The minimum direct gaps of 11 crystals of space group I-42d were calculated with mBJ, using VASP, and are collected in the table. All structures were first relaxed using r2SCAN. The mean atomic mass column is obtained from the formula, not from the calculations.

| crystal | mean atomic mass (u) | minimum direct gap (eV) |
|---|---|---|
| SiO2 | 20 | 9.2 |
| ZnBeO2 | 27 | 4.6 |
| SrGeH2O4 | 28 | 6.7 |
| Zn2SiO4 | 32 | 5.0 |
| ZnBeS2 | 35 | 4.4 |
| GePbH2O4 | 43 | 5.4 |
| CdSiP2 | 51 | 2.1 |
| CdGeN2 | 53 | 2.1 |
| AgGaS2 | 60 | 2.3 |
| SnS2 | 61 | 2.9 |
| GaAlAs2 | 62 | 2.2 |

Splitting the table, the 5 crystals that contain oxygen average 6.2 eV in minimum direct gap, while the others average 2.7 eV. Where the mean atomic mass is higher, the minimum direct gap is mostly smaller. The tendency does not hold for SnS2 and CdSiP2. Although SnS2 has the higher mean atomic mass of the two (61 u, 51 u), its minimum direct gap of 2.9 eV is larger than the 2.1 eV of CdSiP2.